## Crystals of space group Cmcm: Debye temperature and shear modulus

For 13 crystals of space group Cmcm, the table gives Debye temperature and shear modulus as calculated with PET-OMAD-S in UPET 0.3.1.

```
crystal    elastic Debye temperature (K)  shear modulus (GPa)
VInO4                              414.3                   42
BaPd                               153.2                   14
HfAl                               372.0                   82
NiB                                653.4                  112
NaAgS                              221.9                   15
NaMg2                              294.8                   11
K2AuP                              163.8                   10
NbB                                684.5                  167
Li2CrO4                            442.9                   25
VAlO4                              725.4                   87
LiNbO3                             374.6                   26
YSc2In2N5                          592.8                  111
HfNi                               260.3                   47
```

In most cases, the shear modulus is higher where the Debye temperature is higher. Compare Li2CrO4 with HfAl: Li2CrO4 has the higher Debye temperature, 442.9 K against 372.0 K, and still its shear modulus (25 GPa) is lower than that of HfAl (82 GPa).